Using revPBE in Elk 10.4.9, the Fermi velocity and density of states near the Fermi level were calculated for 10 crystals that contain cobalt, and these values make up the table below. The crystal structures used here had already been relaxed with PBEsol before these calculations were carried out. While the other values come from the calculations, the mean atomic mass is fixed by the formula of each crystal.

| crystal | mean atomic mass (u) | mean Fermi velocity (×10⁵ m/s) | DOS within 0.2 eV of the Fermi level (states/eV per atom) |
|---|---|---|---|
| CoAg (R-3m) | 83.4 | 3.562 | 1.0 |
| CoRh (WC type) | 80.9 | 2.357 | 2.4 |
| CoRh (R-3m) | 80.9 | 3.605 | 1.5 |
| Mn2FeCo (Immm) | 56.2 | 2.343 | 1.3 |
| CoSi (zinc blende) | 43.5 | 5.839 | 0.5 |
| CoSi (rock salt) | 43.5 | 4.486 | 0.7 |
| CoSi (NiAs type) | 43.5 | 5.332 | 0.5 |
| CoSi (P6_3/mmc) | 43.5 | 3.478 | 0.9 |
| CoSi (CsCl type) | 43.5 | 2.570 | 0.8 |
| CoNiB2 (Amm2) | 34.8 | 3.381 | 0.5 |

The 5 crystals that contain silicon have a mean density of states near the Fermi level of 0.7 states/eV per atom, compared with 1.3 states/eV per atom for the rest. In most cases, the crystals with a higher density of states near the Fermi level are also the ones whose mean atomic mass is higher, so the two properties tend to rise together. An example that breaks the trend is CoRh (WC type), whose density of states near the Fermi level of 2.4 states/eV per atom is higher than the 1.0 states/eV per atom of CoAg, but whose mean atomic mass of 80.9 u is lower than the 83.4 u of CoAg.